Computed density and volume per atom in crystals that contain bromine

In this table you will find 18 crystals that contain bromine. I computed their density and volume per atom with vdW-DF-C09, running SIESTA. The column with the mean atomic mass needs no calculation, since the formula already fixes it.

```
crystal,structure,density (g/cm³),volume per atom (Å³),mean atomic mass (u)
NaBrF6,R-3,3.5,12.93,27.1
TiBrN,Pmmn,4.5,17.58,47.3
VBrClO,Imm2,4.0,18.84,45.6
Cu2BrCl,P3m1,4.8,20.85,60.6
ScNbP2Br2,Pm,4.4,22.76,59.9
AgBr,rock salt,6.8,22.88,93.9
Ag2AuBr3,Cmcm,7.6,23.68,108.7
MnBr2,C2/m,4.7,25.14,71.6
Ag4I2BrCl,I4mm,6.2,26.66,100.1
Na4AsBr,I4/mmm,2.4,28.10,41.1
K2AgWBr6,Fm-3m,4.8,29.11,84.9
RbAlPBr,Cc,3.1,29.77,55.8
Tl2BrCl,R-3m,6.4,33.82,131.0
SrHgBr3,R3c,5.2,33.88,105.6
SnPbBr6,P312,4.9,33.96,100.7
CsSnBr3,cubic perovskite,4.3,37.54,98.3
Cs3SnPb2Br9,P-3m1,4.7,38.83,110.1
CsPbBr3,cubic perovskite,4.9,39.48,116.0
```

At one end of the range in density stands Ag2AuBr3 with 7.6 g/cm³, at the other Na4AsBr with 2.4 g/cm³. On the whole, crystals with a higher density also have a higher mean atomic mass, though the rule is not strict. Compare AgBr and Cs3SnPb2Br9. The density is 6.8 g/cm³ for AgBr and 4.7 g/cm³ for Cs3SnPb2Br9, the mean atomic mass 93.9 u and 110.1 u. Here the crystal with the higher density has the lower mean atomic mass, contrary to the trend. The heavier atoms of Cs3SnPb2Br9 would suggest a higher density, but they occupy more room (38.83 Å³ per atom against 22.88 Å³ for AgBr). That is what makes Cs3SnPb2Br9 the less dense of the two. Cu2BrCl and CsSnBr3 break the tendency too. I get a higher density for Cu2BrCl (4.8 g/cm³, compared with 4.3 g/cm³ for CsSnBr3), but the mean atomic mass of Cu2BrCl is lower, at 60.6 u compared with 98.3 u. I find CsSnBr3 less dense than Cu2BrCl even though its atoms are heavier. This follows entirely from the volume per atom, which is 37.54 Å³ for CsSnBr3 and 20.85 Å³ for Cu2BrCl. If I average the density over the 4 crystals that contain silver, I get 6.3 g/cm³. For the rest the mean is 4.4 g/cm³.

I should add that calculations of this kind cannot show whether every crystal here can be made. Some exist only on paper.